Computed c-axis lattice thermal conductivity at 300 K and volume per atom of crystals of space group R-3m

For 6 crystals of space group R-3m, the following table gives the c-axis lattice thermal conductivity at 300 K and volume per atom. These values come from calculations with PET-MAD-S 1.6, carried out in UPET 0.3.1. Mean atomic mass is included for comparison, but it comes from the formula and not from the calculations.

| crystal | mean atomic mass (u) | c-axis lattice thermal conductivity at 300 K (W/(m K)) | volume per atom (Å³) |
|---|---|---|---|
| NaLaSe2 | 79.96 | 1.3 | 28.243 |
| NaYSe2 | 67.46 | 2.0 | 25.573 |
| NaTlO2 | 64.84 | 4.1 | 13.380 |
| GeC | 42.32 | 72.3 | 12.221 |
| ScAl2InN4 | 33.72 | 9.4 | 10.071 |
| B6P | 13.69 | 127.4 | 8.727 |

NaLaSe2 stands out with a volume per atom of 28.243 Å³, the largest in the table, while the volume per atom of B6P, at 8.727 Å³, is the smallest. Here the mean atomic mass and the volume per atom rank the crystals identically: whichever property we sort by, the sequence is the same. The 3 crystals that contain sodium have a mean volume per atom of 22.399 Å³, compared with 10.340 Å³ for the remaining ones.